Computed effective electron mass and shear modulus for crystals of four elements

The effective electron mass and shear modulus of the 9 crystals of four elements in the following table are calculated values, obtained with PBEsol as implemented in GPAW.

| crystal | electron mass (mₑ) | shear modulus (GPa) |
|---|---|---|
| NaAlCd2Te4 (I-42m) | 0.1 | 10 |
| Li2Ga2Te3Se (Fmm2) | 0.2 | 13 |
| Ba2BiAsO6 (Fm-3m) | 0.3 | 69 |
| CaTaNO2 (P4/mmm) | 0.4 | 121 |
| Ti2Pt2SiGe (R3m) | 0.5 | 69 |
| Hf4Ni4Ge3Sn (P-43m) | 0.6 | 88 |
| LiCrPBr (P3m1) | 1.1 | 30 |
| Ba2ZnWO6 (Fm-3m) | 1.4 | 63 |
| RbKNiF6 (F-43m) | 2.9 | 10 |

No evident connection between the effective electron mass and the shear modulus emerges from these data. Among the entries, RbKNiF6 has the largest effective electron mass at 2.9 mₑ, while NaAlCd2Te4 has the smallest, at 0.1 mₑ.